Calculations with r2SCAN+D4 in the unnamed code were carried out for 11 point defects in crystals that contain indium, and the resulting maximum gap near the Fermi level and maximum shift of a host atom are tabulated below.

| crystal | crystal structure | defect | max. gap near the Fermi level (eV) | max. shift of a host atom (Å) |
|---|---|---|---|---|
| AlGaIn2O6 | P-6m2 | Li interstitial, cell of 31 atoms | 2.42 | 0.147 |
| GaIn3TeSe3 | P3m1 | Ga interstitial, cell of 33 atoms | 0.95 | 0.149 |
| GaInN2 | R3m | In vacancy, cell of 27 atoms | 0.66 | 0.202 |
| GaInP2 | P3m1 | In-on-P antisite (next to 3 Ga and 1 In), cell of 36 atoms | 0.54 | 0.203 |
| Ga5InN6 | P3m1 | N vacancy (site 2 of 6), cell of 47 atoms | 1.87 | 0.210 |
| AgInTe2 | P-4m2 | Ag vacancy, cell of 31 atoms | 0.45 | 0.238 |
| AlGa3In2N6 | P3m1 | Al-on-In antisite (site 2 of 2), cell of 36 atoms | 1.09 | 0.241 |
| InAs | zinc blende | As vacancy, cell of 31 atoms | 0.54 | 0.291 |
| In4Te2SeS | P3m1 | Te vacancy (site 1 of 2), cell of 31 atoms | 0.51 | 0.347 |
| In5BN6 | Cm | N interstitial, cell of 37 atoms | 0.24 | 0.794 |
| In4PN3 | P-43m | P interstitial, cell of 33 atoms | 0.34 | 1.164 |

A tendency can be seen in the table: where the maximum gap near the Fermi level is larger, the maximum shift of a host atom is usually smaller. An exception to this is found in the Al-on-In antisite in AlGa3In2N6 and the In-on-P antisite in GaInP2. The maximum gap near the Fermi level of the Al-on-In antisite in AlGa3In2N6 is larger (1.09 eV against 0.54 eV), yet its maximum shift of a host atom is larger, at 0.241 Å compared with 0.203 Å.

Another case of this kind is found when the N vacancy in Ga5InN6 is compared with the Ga interstitial in GaIn3TeSe3. The larger maximum gap near the Fermi level belongs to the N vacancy in Ga5InN6 (1.87 eV versus 0.95 eV), but a maximum shift of a host atom of 0.210 Å is obtained for it, which is larger than the 0.149 Å of the Ga interstitial in GaIn3TeSe3. The largest maximum gap near the Fermi level in the table is found for the Li interstitial in AlGaIn2O6, at 2.42 eV, and the smallest maximum gap near the Fermi level for the N interstitial in In5BN6, at 0.24 eV. A mean maximum gap near the Fermi level of 1.26 eV is obtained for the 6 crystals that contain gallium, and one of 0.42 eV for the rest.